For 11 films with (100) faces that contain bismuth, the surface energy and work function were calculated with PBEsol using Quantum ESPRESSO 7.5, and the results are given below.

| crystal | crystal structure | film | surface energy (J/m²) | work function (eV) |
|---|---|---|---|---|
| Rb5Sr2Bi3(100) | I4/mmm | 8.8 Å | 0.32 | 2.32 |
| BaSrBi(100) | I4/mmm | 10.2 Å | 0.38 | 2.37 |
| Sr4BiSb(100) | I4mm | 7.5 Å | 0.55 | 2.71 |
| Sr2Bi(100) | I4/mmm | 7.5 Å | 0.54 | 2.73 |
| La2Bi(100) | I4/mmm | 9.3 Å | 0.89 | 2.93 |
| NaYBi(100) | I4/mmm | 9.6 Å | 0.65 | 3.33 |
| InBi(100) | P4/nmm | 12.2 Å | 0.49 | 4.13 |
| FeBiI(100) | Pmn2_1 | 7.5 Å | 0.53 | 4.16 |
| Bi2SO2(100) | I4/mmm | 5.7 Å | 0.91 | 4.33 |
| PtBi2(100) | I4/mmm | 6.8 Å | 0.71 | 4.38 |
| Au3Bi(100) | Pmmn | 6.8 Å | 0.91 | 4.54 |

A similar surface energy does not mean a similar work function here: Sr2Bi(100) and FeBiI(100) have 0.54 J/m² and 0.53 J/m², but 2.73 eV and 4.16 eV. The surface energy and the work function tend to rise together: a higher surface energy usually goes with a larger work function.

An exception is Sr4BiSb(100), whose surface energy of 0.55 J/m² is higher than that of InBi(100) (0.49 J/m²), while its work function, 2.71 eV, is smaller than that of InBi(100), 4.13 eV. For the 4 crystals that contain strontium, the mean surface energy comes to 0.45 J/m². The remaining crystals have a mean of 0.73 J/m².